This table gives calculated values of the volume per atom and density for 13 crystals of the NiAs type. The calculations were carried out with PBE in VASP. The mean atomic mass is derived from the composition given by the formula, not from any calculation.

| crystal | mean atomic mass (u) | volume per atom (Å³) | density (g/cm³) |
|---|---|---|---|
| NaAl | 25.0 | 29.5 | 1.41 |
| PbSe | 143.1 | 30.2 | 7.87 |
| TiSe | 63.4 | 17.3 | 6.09 |
| PtPb | 201.1 | 23.1 | 14.44 |
| PtSn | 156.9 | 20.9 | 12.47 |
| AgCl | 71.7 | 22.2 | 5.36 |
| LiH | 4.0 | 7.3 | 0.90 |
| LiBr | 43.4 | 20.8 | 3.46 |
| AlAs | 51.0 | 18.6 | 4.55 |
| MgH | 12.7 | 11.4 | 1.84 |
| WC | 97.9 | 10.6 | 15.30 |
| PtGe | 133.9 | 17.5 | 12.68 |
| BeMo | 52.5 | 12.3 | 7.10 |

In this set, WC stands at the top in density, with 15.30 g/cm³, and LiH at the bottom, with 0.90 g/cm³. In general, the mean atomic mass is higher where the density is higher, with some exceptions. Not every pair follows this rule. With 15.30 g/cm³ against 12.47 g/cm³, WC has a higher density than PtSn, but its mean atomic mass is lower: 97.9 u compared with 156.9 u. The lower density of PtSn compared with WC comes from the space its atoms occupy. The volume per atom is 20.9 Å³ for PtSn and 10.6 Å³ for WC, which outweighs the heavier atoms of PtSn. Exchanging one element for its heavier neighbour in the same group does not shift the density consistently, as the series PtGe 12.68 g/cm³, PtSn 12.47 g/cm³, PtPb 14.44 g/cm³ shows.

As a rule, PBE slightly overestimates volumes, so the densities it gives are slightly too low.